For 19 crystals of three elements, the maximum zone-centre phonon frequency without LO shift and elastic constant C12 were calculated with MACE-MPA-0, using MACE 0.3.16. The results are collected in the following table.

| crystal | max. phonon at Γ, no LO shift (cm⁻¹) | C12 (GPa) |
|---|---|---|
| GaFe2Pt (F-43m) | 194.65 | 180.21 |
| TiCu2Mo (P4mm) | 254.56 | 164.39 |
| NbV2O6 (P-3m1) | 561.95 | 155.44 |
| LaZnRu2 (P6_3/mmc) | 251.36 | 146.66 |
| TiNbNi4 (F-43m) | 385.95 | 146.62 |
| TiFePd6 (P4/mmm) | 214.35 | 141.89 |
| Ti2CuAg (P4mm) | 279.85 | 104.04 |
| TaVGe2 (R-3m) | 248.26 | 88.75 |
| CoAg2Bi (Heusler) | 109.35 | 82.72 |
| Al2CuAg (P4/mmm) | 229.96 | 82.45 |
| LiBiO2 (R-3m) | 385.68 | 79.06 |
| AlAuS2 (P-3m1) | 346.92 | 74.24 |
| ZnHgS2 (P-6m2) | 258.38 | 68.83 |
| NbGe2Sn (P-4m2) | 203.40 | 57.41 |
| Zn2SeS (P3m1) | 276.23 | 48.22 |
| KNbS3 (R3m) | 363.52 | 42.26 |
| In7Cu4Sn (P-43m) | 139.27 | 40.73 |
| TaNbS8 (P422) | 276.00 | 36.09 |
| ScPO4 (I-4) | 1044.15 | −9.92 |

- The maximum zone-centre phonon frequency without LO shift ranged from 109.35 cm⁻¹ for CoAg2Bi to 1044.15 cm⁻¹ for ScPO4.
- In this table, knowing the elastic constant C12 of a crystal said little about its maximum zone-centre phonon frequency without LO shift.
- Averaged over the 3 crystals that contain oxygen, the maximum zone-centre phonon frequency without LO shift came to 663.93 cm⁻¹, against 252.00 cm⁻¹ for the remaining crystals.